**Crystals of two elements: Young's modulus and mean nearest-neighbour distance**

The table below lists the Young's modulus and mean nearest-neighbour distance of 10 crystals of two elements, all calculated with PBEsol+D3(BJ) in SIESTA.

| crystal | structure | Young's modulus (GPa) | mean nearest-neighbour distance (Å) |
|---|---|---|---|
| Al2O3 | R-3c | 390.64 | 1.86 |
| SiC | P6_3mc | 439.05 | 1.88 |
| GeC | wurtzite | 345.85 | 1.97 |
| MgO | zinc blende | 111.69 | 1.98 |
| MgF2 | fluorite | 81.62 | 2.13 |
| GaP | wurtzite | 128.25 | 2.35 |
| HgS | zinc blende | 36.20 | 2.54 |
| InAs | wurtzite | 66.86 | 2.63 |
| HgTe | wurtzite | 29.84 | 2.80 |
| NaBr | rock salt | 37.66 | 2.91 |

The table spans Young's modulus values from 29.84 GPa for HgTe up to 439.05 GPa for SiC. Crystals with a larger mean nearest-neighbour distance tend to have a lower Young's modulus, though there are exceptions.

Exceptions exist. Take SiC: its mean nearest-neighbour distance, 1.88 Å, is larger than that of Al2O3, 1.86 Å. Yet its Young's modulus, 439.05 GPa, is higher than that of Al2O3, 390.64 GPa. Despite nearly matching mean nearest-neighbour distance (1.97 Å for GeC, 1.98 Å for MgO), the two differ clearly in Young's modulus, with 345.85 GPa and 111.69 GPa.